The table lists the ionisation energy, band gap, electron affinity and effective electron mass of 6 sheets that contain indium, calculated with rSCAN in GPAW. The calculations start from structures previously relaxed with r2SCAN.

```
crystal  ionisation energy (eV)  band gap (eV)  electron affinity (eV)  electron mass (mₑ)
In2SeS                    6.438          2.018                    4.42                0.22
InS                       6.673          2.175                    4.50                0.25
InBr3                     7.729          3.522                    4.21                0.68
InCl3                     8.617          4.543                    4.07                0.83
InSe                      6.262          1.898                    4.36                0.19
InI3                      6.729          2.197                    4.53                1.29
```

Every crystal holds the same rank in ionisation energy as in band gap. The band gap spans from 1.898 eV for InSe to 4.543 eV for InCl3.